# Distance to the site's neighbours and change in volume per atom of point defects in crystals that contain silicon

The table lists the distance to the site's neighbours and change in volume per atom of 10 point defects in crystals that contain silicon. All values were calculated with PET-OMat-S in UPET 0.3.1.

```
crystal	crystal structure	defect	mean distance to neighbours (Å)	change in volume (%)
Ge2SiN4	R3m	Al-doped, cell of 28 atoms	1.8934	0.476
SiGe3	C2/m	4.17% Bi	2.7269	2.620
SiGe5Sn2	P3m1	12.5% Sb	2.6947	0.404
LaMn2Si2	I4/mmm	25% Sb, −1.5% biaxial strain in the (001) plane	2.5402	5.382
SiSn	P3m1	25% Al	2.6370	1.965
CdSiAs2	I-42d	25% Ga	2.5785	-0.925
ZrHfCo4Si4	P4/mmm	25% Ge	2.3295	2.156
CaSi2	R-3m	12.5% Sc	2.9413	-2.548
Si3Ge	P-4m2	As-doped, cell of 32 atoms	2.4568	0.379
Ti2Pt2SiGe	P-4m2	25% Ta, −0.75% biaxial strain in the (001) plane	2.5508	1.013
```

Knowing the change in volume per atom of a crystal in this table says little about its distance to the site's neighbours. The largest change in volume per atom here is 5.382 %, for LaMn2Si2 with 25% Sb. The smallest is -2.548 %, for CaSi2 with 12.5% Sc.